# Crystals of two elements: mean nearest-neighbour distance and maximum zone-centre phonon frequency without LO shift

For this exercise I calculated the mean nearest-neighbour distance and maximum zone-centre phonon frequency without LO shift of 9 crystals of two elements with PET-MAD-S 1.6, running UPET, and collected the results in the table below. Unlike the other columns, the mean atomic mass needs no calculation beyond the formula.

```
crystal              mean atomic mass (u)  mean nearest-neighbour distance (Å)  max. phonon at Γ, no LO shift (cm⁻¹)
Rb2S (antifluorite)                    68                                3.358                                 146.5
InAg3 (Pmm2)                          110                                2.931                                 157.3
Nb3Mo5 (C2/m)                          95                                2.751                                 213.7
GeS2 (Pa-3)                            46                                2.453                                 300.9
Ge3As4 (P31c)                          74                                2.449                                 282.1
Pb5C3 (Pmm2)                          134                                2.429                                 488.2
SiGe3 (R-3m)                           61                                2.413                                 464.6
Si5Ge3 (P-43m)                         45                                2.377                                 466.3
Si7Ge (Pm)                             34                                2.360                                 500.7
```

Crystals with a larger mean nearest-neighbour distance mostly have a lower maximum zone-centre phonon frequency without LO shift. Compare GeS2 with Ge3As4: with mean nearest-neighbour distance values of 2.453 Å and 2.449 Å, the mean nearest-neighbour distance of GeS2 is larger. Its maximum zone-centre phonon frequency without LO shift, however, is higher, at 300.9 cm⁻¹ against 282.1 cm⁻¹.